The 17 crystals that contain nickel in the table were treated with PW91 in SIESTA, and their density of states near the Fermi level, degree of spin polarisation near the Fermi level and maximum atomic spin moment are given as calculated. Before these calculations, the geometries were relaxed with PBEsol.

| crystal | structure | DOS within 0.2 eV of the Fermi level (states/eV per atom) | degree of spin polarisation (%) | max. spin moment of an atom (μB) |
|---|---|---|---|---|
| MnCoNi6 | P4/mmm | 1.089 | 64.9 | 3.37 |
| MnFe2CoNi4 | Pmmm | 0.694 | 45.8 | 3.20 |
| FeCoNi6 | P4/mmm | 1.244 | 75.8 | 2.91 |
| FeCoNiPt | Pmmm | 0.682 | 51.2 | 2.87 |
| FeCoNiPd | Pmmm | 0.716 | 61.8 | 2.87 |
| Fe2Co5Ni | P4/mmm | 1.049 | 66.9 | 2.52 |
| FeNiRu2 | C2/m | 1.119 | 3.6 | 2.33 |
| CoNiPt | P3m1 | 1.141 | 70.2 | 1.82 |
| CoNi6Pt | P4/mmm | 1.396 | 73.5 | 1.80 |
| Co3Ni3Pt2 | P-4m2 | 1.209 | 69.2 | 1.79 |
| Fe2Ni2AsP | R-3m | 1.019 | 60.2 | 0.82 |
| NiPt | R-3m | 1.442 | 66.7 | 0.77 |
| Ni3Pt | Cmmm | 1.559 | 70.3 | 0.75 |
| Ni3Pd | Cmmm | 1.612 | 80.2 | 0.73 |
| LaNi5 | P6/mmm | 0.944 | 33.8 | 0.33 |
| GaNi3 | Cu3Au type | 0.861 | 48.0 | 0.28 |
| AlNi3 | Cu3Au type | 0.831 | 47.4 | 0.26 |

No crystal in the table exceeds Ni3Pd in degree of spin polarisation near the Fermi level, at 80.2 %, and none falls below FeNiRu2, at 3.6 %. Crystals with a higher degree of spin polarisation near the Fermi level tend to have a higher density of states near the Fermi level as well. One departure from this trend concerns FeCoNiPd and FeNiRu2. Although the degree of spin polarisation near the Fermi level of FeCoNiPd is higher (61.8 % versus 3.6 %), its density of states near the Fermi level is lower (0.716 states/eV per atom versus 1.119 states/eV per atom). With a degree of spin polarisation near the Fermi level of 70.2 %, CoNiPt nearly matches Ni3Pt at 70.3 %, yet the density of states near the Fermi level differs markedly, 1.141 states/eV per atom against 1.559 states/eV per atom.